The table holds 9 crystals of space group I4/mmm that contain tungsten with their density of states near the Fermi level, volume per atom and density, all calculated with r2SCAN using the unnamed plane-wave code.

| crystal | DOS within 0.2 eV of the Fermi level (states/eV per atom) | volume per atom (Å³) | density (g/cm³) |
|---|---|---|---|
| NbW8 | 0.383 | 16.1 | 17.9 |
| TiW2N3 | 0.438 | 10.2 | 12.4 |
| VW2 | 0.444 | 14.9 | 15.5 |
| ZrW2N3 | 0.475 | 10.7 | 12.9 |
| Nb2W3 | 0.495 | 16.6 | 14.7 |
| WMo8 | 0.544 | 15.7 | 11.2 |
| Ta3W2 | 0.842 | 17.0 | 17.8 |
| Ta8W | 1.135 | 17.8 | 16.9 |
| Ni8W | 1.180 | 10.9 | 11.0 |

On the whole the volume per atom goes up with the density, with some exceptions. Compare NbW8 and Ta8W. The density of NbW8 is higher (17.9 g/cm³ against 16.9 g/cm³), and still its volume per atom is smaller (16.1 Å³ against 17.8 Å³).

For reference: density equals mean atomic mass over volume per atom, and u per Å³ times 1.6605 gives g/cm³. Similar density, different volume per atom: WMo8 has 11.2 g/cm³ and 15.7 Å³, Ni8W has 11.0 g/cm³ and 10.9 Å³.